## Minimum direct gaps of crystals of space group Cm

The minimum direct gaps of 10 crystals of space group Cm in this table come from HSE06@PBE calculations in GPAW 26.7.0. Structures had been relaxed with PBE+D3(BJ) before these calculations. The mean atomic mass is not a calculated result. It follows from the formula.

```
crystal,mean atomic mass (u),minimum direct gap (eV)
Sb6Te6Se2S,112,0.5
PtSn2Se4S2,90,1.5
Bi2IBr,156,0.8
WMo2Se4S2,84,1.7
Ga5InTe5Se,98,1.0
Ga4Te2SeS,81,1.1
BiSbTe2S,124,0.4
Ga3In3TeSe5,90,1.0
In4Te2SeS,103,0.8
Al4Te2SeS,59,1.8
```

The largest minimum direct gap belongs to Al4Te2SeS (1.8 eV), the smallest to BiSbTe2S (0.4 eV). A smaller minimum direct gap is mostly found in crystals whose mean atomic mass is higher.

Bi2IBr does not fit this trend. Its mean atomic mass is higher than that of Sb6Te6Se2S (156 u against 112 u), yet its minimum direct gap is larger (0.8 eV against 0.5 eV). Replacing one element by the next in its group lowers the minimum direct gap at each step: Al4Te2SeS 1.8 eV, Ga4Te2SeS 1.1 eV, In4Te2SeS 0.8 eV.